We report the minimum optical phonon frequency, lattice thermal conductivity at 300 K and density of 9 crystals that contain aluminium, calculated at the r2SCAN level with the unnamed plane-wave code.

```
crystal     structure  min. optical phonon at Γ (cm⁻¹)  lattice thermal conductivity at 300 K (W/(m K))  density (g/cm³)
Al3InN4          Amm2                           136.58                                             82.8            4.493
AlGa2In2P5      I-4m2                            61.12                                             35.8            4.087
Al3InP4          Pmm2                            85.17                                             32.1            3.056
Al2GaSbAs2       P3m1                            53.11                                             29.6            4.379
Al3InSb4         Amm2                            39.99                                             22.1            4.602
AlGa2InSb4       Amm2                            37.47                                             17.2            5.221
AlGaIn4As6       P3m1                            30.83                                             15.4            5.237
AlInO3            R32                           155.09                                              8.8            5.980
AlIn2BiAs2         Cm                            36.73                                              7.6            5.804
```

Among all entries, AlInO3 has the highest density at 5.980 g/cm³, while Al3InP4 has the lowest at 3.056 g/cm³. Where the density is higher, the lattice thermal conductivity at 300 K is usually lower. This does not hold for Al3InN4 and Al3InP4: Al3InN4 has the higher density (4.493 g/cm³ against 3.056 g/cm³), but its lattice thermal conductivity at 300 K is higher (82.8 W/(m K) against 32.1 W/(m K)).